Calculated work function and density of states near the Fermi level of films with (010) faces

The table below collects the work function and density of states near the Fermi level of 10 films with (010) faces, all of them calculated with r2SCAN+SOC in the unnamed plane-wave code. The crystal structures used here had been relaxed beforehand with PBE.

| crystal | crystal structure | film | work function (eV) | DOS within 0.2 eV of the Fermi level (states/eV per atom) |
|---|---|---|---|---|
| Si6Ge2SnC3(010) | Cm | 16.2 Å | 4.88 | 0.17 |
| WMoSi2Ge2(010) | Amm2 | 9.3 Å | 4.33 | 0.45 |
| TiTaAl4(010) | Amm2 | 7.9 Å | 4.37 | 0.46 |
| NiPtSi2(010) | Pmc2_1 | 11.7 Å | 4.74 | 0.48 |
| W2Si3Ge(010) | – | 12 Å, Ge at the surface | 4.33 | 0.50 |
| Ru2SbP(010) | Pmn2_1 | 19.4 Å | 4.48 | 0.61 |
| ZrWSi2(010) | Pmc2_1 | 10.0 Å | 3.46 | 0.63 |
| VW2N3(010) | Amm2 | 4.3 Å | 4.28 | 0.64 |
| TiAl4W(010) | Amm2 | 3.9 Å | 4.31 | 0.73 |
| W5Mo(010) | Cmmm | 6.8 Å | 4.91 | 0.83 |

No clear connection between the work function and the density of states near the Fermi level can be made out in this table. WMoSi2Ge2(010) and TiAl4W(010) have nearly the same work function, 4.33 eV and 4.31 eV, but their densities of states near the Fermi level differ clearly, at 0.45 states/eV per atom and 0.73 states/eV per atom.

The densities of states near the Fermi level range from 0.17 states/eV per atom for Si6Ge2SnC3(010) up to 0.83 states/eV per atom for W5Mo(010). A mean density of states near the Fermi level of 0.37 states/eV per atom is found for the 3 crystals that contain germanium, and of 0.63 states/eV per atom for the rest.